Table of change in volume per atom and distance to the site's neighbours, gold-doped crystals

The table lists change in volume per atom and distance to the site's neighbours for 9 gold-doped crystals. All values were calculated with PBEsol in Quantum ESPRESSO 7.5.

| crystal | crystal structure | defect | change in volume (%) | mean distance to neighbours (Å) |
|---|---|---|---|---|
| La2PbS4 | I-42d | Au-doped, cell of 28 atoms | 0.08 | 2.9789 |
| PbS | rock salt | Au-doped, cell of 32 atoms | -0.48 | 2.9552 |
| TaRuWMo | F-43m | Au-doped, cell of 32 atoms | 0.81 | 2.7789 |
| Co3IrSi3Ge | R3 | Au-doped, cell of 32 atoms | 1.12 | 2.6476 |
| MgHgSe2 | P3m1 | Au-doped, cell of 36 atoms | -0.29 | 2.5658 |
| La2FeCoSi2 | P-4m2 | Au-doped, cell of 24 atoms | 1.58 | 2.4917 |
| NbCo2 | cubic Laves | Au-doped, cell of 24 atoms | 2.83 | 2.4672 |
| ScZnInO4 | R3m | Au-doped, cell of 28 atoms | 2.02 | 2.2155 |
| Li2CuO2 | Immm | Au-doped, cell of 25 atoms | 3.11 | 2.0198 |

- Where the change in volume per atom is larger, the distance to the site's neighbours is mostly smaller.
- Au-doped TaRuWMo does not follow this. Its change in volume per atom is larger than that of Au-doped MgHgSe2, 0.81 % against -0.29 %. Yet its distance to the site's neighbours is larger: 2.7789 Å against 2.5658 Å.
- Au-doped La2PbS4 has the largest distance to the site's neighbours in the table, 2.9789 Å. The smallest distance to the site's neighbours belongs to Au-doped Li2CuO2, with 2.0198 Å.